### Bulk modulus, band gap, Young's modulus and volume per atom of crystals that contain selenium

This table brings together 6 crystals that contain selenium and their bulk modulus, band gap, Young's modulus and volume per atom. The numbers come from PBE calculations run in GPAW.

| crystal | bulk modulus (GPa) | band gap (eV) | Young's modulus (GPa) | volume per atom (Å³) |
|---|---|---|---|---|
| WSe3 (P6/mmm) | 57.0 | 0.000 | 75.34 | 32.79 |
| MgHgTeSe (R3m) | 37.6 | 0.271 | 33.62 | 32.29 |
| LaSe (rock salt) | 69.7 | 0.000 | 83.85 | 28.44 |
| NaNbSe2 (P6_3/mmc) | 63.1 | 0.492 | 97.96 | 20.67 |
| OsSe2 (Pnnm) | 142.9 | 0.350 | 227.96 | 18.85 |
| FeSe2 (Pnnm) | 120.4 | 0.364 | 220.94 | 16.72 |

On the whole, crystals with a larger volume per atom have a smaller band gap, though not every pair follows this. Not every crystal fits, though. MgHgTeSe has a larger volume per atom than LaSe (32.29 Å³ against 28.44 Å³), yet a larger band gap (0.271 eV against 0.000 eV). WSe3 and MgHgTeSe are almost twins in volume per atom (32.79 Å³ and 32.29 Å³) but not in band gap, where they reach 0.000 eV and 0.271 eV.

PBE usually gives volumes slightly larger than measured, and so densities slightly too low.